## Drude plasma energy, bulk modulus and maximum zone-centre phonon frequency without LO shift for a set of crystals of space group I4/mmm that contain copper

This section reports Drude plasma energy, bulk modulus and maximum zone-centre phonon frequency without LO shift of 9 crystals of space group I4/mmm that contain copper, computed with PBEsol in the unnamed plane-wave code.

| crystal | Drude plasma energy (eV) | bulk modulus (GPa) | max. phonon at Γ, no LO shift (cm⁻¹) |
|---|---|---|---|
| Ta2CuIr | 5.72 | 245 | 211.59 |
| Cu2Ir | 6.54 | 224 | 243.88 |
| Nb2CuRu | 5.76 | 218 | 252.87 |
| Ta3Cu2 | 4.79 | 198 | 203.74 |
| V3Cu2 | 4.07 | 191 | 318.69 |
| Nb3Cu2 | 5.09 | 177 | 254.02 |
| InCuAu2 | 8.87 | 138 | 163.17 |
| Ti2InCu | 5.26 | 123 | 278.87 |
| TiAl4Cu | 4.14 | 83 | 412.38 |

Of the crystals listed, InCuAu2 has the highest Drude plasma energy, at 8.87 eV, and V3Cu2 the lowest, at 4.07 eV. In general, the Drude plasma energy is lower where the maximum zone-centre phonon frequency without LO shift is higher. The relation is a tendency, not a rule. Nb2CuRu and Ta3Cu2 do not follow this tendency. Nb2CuRu has the higher maximum zone-centre phonon frequency without LO shift (252.87 cm⁻¹ against 203.74 cm⁻¹), but its Drude plasma energy (5.76 eV) is higher than that of Ta3Cu2 (4.79 eV). No monotonic change of the Drude plasma energy is found in the series V3Cu2 4.07 eV, Nb3Cu2 5.09 eV, Ta3Cu2 4.79 eV.